# Table of maximum shift of a host atom, outward shift of the neighbours and defect formation energy for point defects in crystals that contain yttrium

This table covers 13 point defects in crystals that contain yttrium. For each of them it gives the maximum shift of a host atom, outward shift of the neighbours and defect formation energy. The values come from MACE-MPA-0+D3(BJ) calculations run in MACE.

```
crystal    crystal structure                                               defect  max. shift of a host atom (Å)  mean outward shift of neighbours (Å)  defect formation energy (eV)
YScSi2O7                  C2            O vacancy (site 2 of 4), cell of 32 atoms                           0.20                                -0.190                          6.51
YAl2GaN4                P3m1  N vacancy (next to 3 Al and 1 Ga), cell of 31 atoms                           0.33                                -0.051                          4.48
Y2InN3                 P-3m1                   Y-on-In antisite, cell of 24 atoms                           0.04                                 0.018                         -4.03
YSc2N3                  Pmmm     Y-on-Sc antisite (site 2 of 3), cell of 24 atoms                           0.07                                 0.063                          0.87
YScAlInN4               P2/m                   Y-on-Sc antisite, cell of 32 atoms                           0.08                                 0.074                          0.95
YSc2InN4                P4mm                         In vacancy, cell of 31 atoms                           0.15                                 0.113                          3.03
Y2GaInN4                R-3m                         In vacancy, cell of 31 atoms                           0.13                                 0.125                          2.57
YNbO4                   C2/c                          Y vacancy, cell of 23 atoms                           0.40                                 0.180                         14.72
YTaO4                   P2/c                          Y vacancy, cell of 23 atoms                           0.81                                 0.256                         13.24
YN                  P6_3/mmc                          Y vacancy, cell of 47 atoms                           0.32                                 0.263                          3.84
LaYAl2O6                 R32                          Y vacancy, cell of 39 atoms                           0.28                                 0.282                         11.84
Y2O3                    R-3c                          Y vacancy, cell of 29 atoms                           0.34                                 0.296                          3.47
YGaIn2N4                  Cm                         Ga vacancy, cell of 31 atoms                           0.89                                 0.340                          4.75
```

The defect formation energy and the maximum shift of a host atom tend to rise together. This holds for most, though not necessarily all, entries. Compare the O vacancy in YScSi2O7 with the Y vacancy in Y2O3. The O vacancy in YScSi2O7 has the higher defect formation energy of the two, 6.51 eV against 3.47 eV. Its maximum shift of a host atom is still smaller, 0.20 Å against 0.34 Å. This pair is an exception. The Y vacancy in YNbO4 and the Ga vacancy in YGaIn2N4 likewise contradict the tendency. Of the two, the Y vacancy in YNbO4 has the higher defect formation energy (14.72 eV versus 4.75 eV). The maximum shift of a host atom of the Y vacancy in YNbO4 (0.40 Å) is still smaller than that of the Ga vacancy in YGaIn2N4 (0.89 Å). The defects are neutral. Their energies refer to atoms exchanged with the pure elements.